**Results for point defects in crystals that contain germanium: outward shift of the neighbours, defect formation energy and maximum shift of a host atom**

Below, the outward shift of the neighbours, defect formation energy and maximum shift of a host atom are listed for 8 point defects in crystals that contain germanium. These values were obtained from calculations with MACE-MPA-0 in MACE.

```
crystal,crystal structure,defect,mean outward shift of neighbours (Å),defect formation energy (eV),max. shift of a host atom (Å)
SiGe3Sn2N8,R3m,"Ge vacancy, cell of 27 atoms",0.209,5.9,0.64
GeSb2Te3S,–,"Sb vacancy (site 1 of 2), sheet, cell of 27 atoms",0.073,0.7,0.48
Zn4GeSnO8,F-43m,"O vacancy (1-fold site), cell of 27 atoms",-0.111,3.5,0.22
Mg2SiGeN4,Pc,"Ge-on-Mg antisite (site 2 of 2), cell of 32 atoms",0.020,3.5,0.20
Si5GeN8,Cc,"Si vacancy (site 4 of 5), cell of 27 atoms",0.101,11.3,0.18
GeSn,wurtzite,"Sn-on-Ge antisite, cell of 36 atoms",0.120,0.1,0.12
GeC7,P-43m,"Ge vacancy, cell of 63 atoms",-0.104,0.0,0.10
Si5Ge,Cmc2_1,"Si-on-Ge antisite, cell of 36 atoms",-0.030,-0.2,0.04
```

- The maximum shift of a host atom and the defect formation energy broadly rise together: the crystals with a larger maximum shift of a host atom mostly have a higher defect formation energy.
- An exception is seen with the Sb vacancy in GeSb2Te3S and the Si vacancy in Si5GeN8: the Sb vacancy in GeSb2Te3S has the larger maximum shift of a host atom (0.48 Å against 0.18 Å), yet its defect formation energy (0.7 eV) is lower than that of the Si vacancy in Si5GeN8 (11.3 eV).
- Of all crystals listed, the Ge vacancy in SiGe3Sn2N8 has the largest maximum shift of a host atom, at 0.64 Å, and the Si-on-Ge antisite in Si5Ge the smallest, at 0.04 Å.

All defects are neutral, and the energies given are for atoms exchanged with the pure elements.